We calculated density, volume per atom and band gap for 8 crystals of space group C2 that contain phosphorus. All values come from PBE calculations carried out in the unnamed code.

| crystal | density (g/cm³) | volume per atom (Å³) | band gap (eV) |
|---|---|---|---|
| KCrP2S7 | 2.265 | 25.2 | 1.194 |
| Al2AsP | 2.998 | 22.1 | 1.438 |
| AlIn7As2P6 | 4.591 | 26.4 | 0.449 |
| Zn2Ge2As3P | 4.869 | 22.7 | 0.241 |
| In2AsP | 4.975 | 28.0 | 0.000 |
| Nb4AsP3 | 6.816 | 16.4 | 0.000 |
| Nb4As3P | 7.533 | 17.3 | 0.000 |
| Ta4AsP3 | 11.353 | 16.3 | 0.000 |

Crystals with a larger band gap tend to have a lower density, though not in every case. The tendency does not hold for Al2AsP and KCrP2S7. Although the band gap of Al2AsP is larger (1.438 eV compared with 1.194 eV), its density of 2.998 g/cm³ is higher than the 2.265 g/cm³ of KCrP2S7.